**Crystals that contain oxygen: transverse speed of sound and minimum optical phonon frequency**

We calculate the transverse speed of sound and minimum optical phonon frequency of 14 crystals that contain oxygen with SevenNet-0, using SevenNet 0.13.0, and collect the values in the table below.

```json
[
  {"crystal": "NaCaO2", "structure": "P4/mmm", "transverse speed of sound (km/s)": 3.45, "min. optical phonon at Γ (cm⁻¹)": 150.83},
  {"crystal": "Os2Sb2O7", "structure": "Fd-3m", "transverse speed of sound (km/s)": 2.77, "min. optical phonon at Γ (cm⁻¹)": -181.27},
  {"crystal": "NbAlO4", "structure": "Pbcn", "transverse speed of sound (km/s)": 4.43, "min. optical phonon at Γ (cm⁻¹)": 73.56},
  {"crystal": "HfO2", "structure": "fluorite", "transverse speed of sound (km/s)": 3.14, "min. optical phonon at Γ (cm⁻¹)": 209.71},
  {"crystal": "CdSnO3", "structure": "R-3", "transverse speed of sound (km/s)": 2.40, "min. optical phonon at Γ (cm⁻¹)": 97.49},
  {"crystal": "Li2HfWO6", "structure": "R3", "transverse speed of sound (km/s)": 3.24, "min. optical phonon at Γ (cm⁻¹)": 130.30},
  {"crystal": "Zn2CuGeO4", "structure": "R3m", "transverse speed of sound (km/s)": 1.88, "min. optical phonon at Γ (cm⁻¹)": 59.66},
  {"crystal": "GdGaO3", "structure": "C2/m", "transverse speed of sound (km/s)": 2.49, "min. optical phonon at Γ (cm⁻¹)": 86.49},
  {"crystal": "Ba2ZrRuO6", "structure": "Fm-3m", "transverse speed of sound (km/s)": 3.27, "min. optical phonon at Γ (cm⁻¹)": 99.02},
  {"crystal": "Na2TaNbO6", "structure": "R3", "transverse speed of sound (km/s)": 3.04, "min. optical phonon at Γ (cm⁻¹)": 72.79},
  {"crystal": "MgTiO3", "structure": "R-3c", "transverse speed of sound (km/s)": 4.81, "min. optical phonon at Γ (cm⁻¹)": -238.89},
  {"crystal": "Ba2HfTaO6", "structure": "Fm-3m", "transverse speed of sound (km/s)": 2.97, "min. optical phonon at Γ (cm⁻¹)": 94.43},
  {"crystal": "MgZn4O5", "structure": "I-4m2", "transverse speed of sound (km/s)": 2.80, "min. optical phonon at Γ (cm⁻¹)": 87.44},
  {"crystal": "AlInCu2O4", "structure": "P-3m1", "transverse speed of sound (km/s)": 2.57, "min. optical phonon at Γ (cm⁻¹)": 41.44}
]
```

HfO2 has the highest minimum optical phonon frequency in the table, 209.71 cm⁻¹, and MgTiO3 has the lowest, −238.89 cm⁻¹. Across the table, the minimum optical phonon frequency gives no clear indication of the transverse speed of sound. The minimum optical phonon frequency hardly separates NbAlO4 (73.56 cm⁻¹) from Na2TaNbO6 (72.79 cm⁻¹), yet their transverse speed of sound does: 4.43 km/s against 3.04 km/s. A negative value in this table stands for an imaginary frequency, and it indicates that the structure does not remain stable in this form.